The table below lists the elastic constant C11 and electronic permittivity of 12 crystals that contain germanium, calculated with PBEsol in the unnamed code.

```
crystal      structure  C11 (GPa)  electronic relative permittivity
Mg2SiGeO6           R3     392.14                              3.45
ZrGeO4        I4_1/amd     354.66                              4.54
Sr2HfGeO6        Fm-3m     333.09                              4.37
Ca2SiGeN4          I-4     323.73                              5.38
Zr3Ge3N8          R-3m     318.18                              9.41
Ge3N4             P31c     298.37                              5.19
Mg4SiGeO8        F-43m     297.04                              3.27
ThGeO4        I4_1/amd     290.86                              4.04
ZnBeGe2N4          I-4     282.26                              5.76
MgGa2GeN4          I-4     241.48                              5.65
HfGeO4           F-43m     115.17                              2.32
Cs4GeSnCl12       R-3m      20.00                              2.98
```

The table does not suggest any clear connection between the elastic constant C11 and the electronic permittivity. Although the elastic constant C11 is almost identical for Ca2SiGeN4 and Zr3Ge3N8, at 323.73 GPa and 318.18 GPa, their electronic permittivity differs markedly: 5.38 against 9.41. Of the crystals in the table, Mg2SiGeO6 has the highest elastic constant C11 (392.14 GPa) and Cs4GeSnCl12 the lowest (20.00 GPa).